For 7 crystals of space group P6_3mc that contain phosphorus I calculated the formation energy, band gap and volume per atom with PBEsol, using Quantum ESPRESSO 7.5, and collected the results below. Mean atomic mass is listed for reference. It follows from the formula.

```
crystal  formation energy (eV/atom)  mean atomic mass (u)  band gap (eV)  volume per atom (Å³)
KSnP                        −0.3696                  62.9            0.9                28.831
In3As2P                     −0.1856                  87.5            0.0                27.239
LiAlPI                      −0.1670                  47.9            0.0                25.537
LiAlPBr                     −0.2166                  36.2            0.0                23.906
LiAlPCl                     −0.2387                  25.1            0.0                22.492
Ga3PN2                      −0.3090                  44.7            0.0                13.998
LiAlPF                      −1.2721                  21.0            1.6                13.302
```

As a rule, though with exceptions, the mean atomic mass is higher where the volume per atom is larger. Compare KSnP and In3As2P: KSnP has a volume per atom of 28.831 Å³ and In3As2P one of 27.239 Å³, so KSnP has the larger volume per atom. Its mean atomic mass is lower, though: 62.9 u for KSnP, 87.5 u for In3As2P. Of all the crystals here, LiAlPF has the smallest volume per atom, 13.302 Å³, and KSnP the largest, 28.831 Å³.